## Table of effective electron mass and minimum direct gap for crystals of four elements

Listed here are 19 crystals of four elements with their effective electron mass and minimum direct gap. The values were calculated with LDA, using Quantum ESPRESSO 7.5. Before these calculations, the structures were relaxed with PBE. The mean atomic mass requires no calculation beyond the formula itself. Calculations of this kind do not show whether all of these crystals can be made, and some exist only on paper.

```
crystal,structure,electron mass (mₑ),mean atomic mass (u),minimum direct gap (eV)
Hf2SiGeO8,I-4,1.203,48.81,4.48
Al4As3PO16,I-4,0.635,25.82,4.27
Ba2ZrTiO6,Amm2,0.712,50.97,3.06
Na2TaNbO6,R3,2.733,41.58,2.65
HfSi2SnO8,I-4m2,0.409,40.11,2.50
AlGa2InO6,R3,0.236,37.72,2.45
Ba2HfTiO6,Fm-3m,0.651,59.70,2.34
RbNaH2O2,Pm,0.503,23.75,2.32
KLiTa2O6,Pmm2,0.469,50.39,2.20
Ba2ZrTiO6,P4/mmm,0.688,50.97,1.92
AlGaInN3,P3m1,0.261,42.26,1.76
Sc2AlInN4,P2/m,0.510,35.97,1.44
CaHgGeSe3,P-6,1.447,91.70,1.35
CaZnCdS3,P3m1,0.162,52.34,1.28
AlCuAsBr,I2_12_12_1,0.158,61.34,1.05
AlGa2As2P,I-4m2,0.057,57.87,0.87
Al3BP2N2,Pm,0.360,22.71,0.67
Al3GaP2N2,Pm,0.229,30.08,0.67
Ge5Te3SeS,Cm,0.185,85.70,0.61
```

On the whole, the minimum direct gap is larger where the effective electron mass is larger. The tendency does not hold for CaHgGeSe3 and HfSi2SnO8. With an effective electron mass of 1.447 mₑ, CaHgGeSe3 exceeds HfSi2SnO8 (0.409 mₑ), while its minimum direct gap of 1.35 eV is smaller than the 2.50 eV of HfSi2SnO8.

Sc2AlInN4 and AlGa2InO6 also depart from the tendency: Sc2AlInN4 has the larger effective electron mass (0.510 mₑ against 0.236 mₑ), yet its minimum direct gap of 1.44 eV is smaller than the 2.45 eV of AlGa2InO6. No crystal in the table exceeds the effective electron mass of Na2TaNbO6, which is 2.733 mₑ, and none falls below that of AlGa2As2P, which is 0.057 mₑ.